### Formation energy and band gap of crystals of space group R-3c

The table below gives the formation energy and band gap of 7 crystals of space group R-3c. All values come from PBE calculations carried out in GPAW 26.7.0.

```
crystal  formation energy (eV/atom)  band gap (eV)
Cs6Cl4O                      -1.738            2.0
Cs6I4O                       -1.510            1.9
Cs6Br4O                      -1.653            1.8
IrH3                          0.162            0.7
AlInSe3                      -0.516            0.0
GaInSe3                      -0.325            0.0
KNaBr3                       -1.244            0.0
```

In the series Cs6Cl4O 2.0 eV, Cs6Br4O 1.8 eV, Cs6I4O 1.9 eV, one element descends its group, and the band gap rises at some steps and falls at others. As a rule, though not without exception, the crystals with the larger band gap show the lower formation energy. Compare IrH3 with AlInSe3. The band gap of IrH3 is larger (0.7 eV against 0.0 eV), while its formation energy is higher (0.162 eV/atom against -0.516 eV/atom). For the 3 crystals that contain oxygen, the band gap averages 1.9 eV. The remaining crystals average 0.2 eV.